## Crystals that contain selenium: band gap and effective hole mass

We calculated the band gap and effective hole mass of 6 crystals that contain selenium. The method was PBE+D3(BJ). The program was SIESTA. The results are collected in the table below. The structures used here were not relaxed with the same method. They were relaxed beforehand with r2SCAN+D3(BJ).

<table>
<tr><th>crystal</th><th>structure</th><th>band gap (eV)</th><th>hole mass (mₑ)</th></tr>
<tr><td>Ga8Se5S3</td><td>Cm</td><td>1.32</td><td>0.352</td></tr>
<tr><td>In8Se5S3</td><td>Cm</td><td>0.64</td><td>0.211</td></tr>
<tr><td>Al3Ga5Se8</td><td>P3m1</td><td>1.13</td><td>0.370</td></tr>
<tr><td>Al8Se5S3</td><td>Cm</td><td>1.23</td><td>0.561</td></tr>
<tr><td>Ga2In2Se3S</td><td>P3m1</td><td>0.67</td><td>0.365</td></tr>
<tr><td>In4Se3S</td><td>Cm</td><td>0.56</td><td>0.188</td></tr>
</table>

Which crystal has the largest effective hole mass? The answer is Al8Se5S3, with 0.561 mₑ. The smallest effective hole mass is found for In4Se3S, with 0.188 mₑ. There is a tendency in the table. Crystals with a larger band gap generally show a larger effective hole mass. It holds for most crystals, but not necessarily for all.

Take Ga8Se5S3 and Al3Ga5Se8 as a counterexample. Their band gap values are 1.32 eV and 1.13 eV. Their effective hole mass values are 0.352 mₑ and 0.370 mₑ. So Ga8Se5S3 has the larger band gap, but its effective hole mass is smaller. Consider Al8Se5S3 0.561 mₑ, Ga8Se5S3 0.352 mₑ, In8Se5S3 0.211 mₑ. From one crystal to the next, one element is replaced by the next heavier one in its group. Each time, the effective hole mass decreases.

A measured band gap is usually larger than one calculated with PBE+D3(BJ).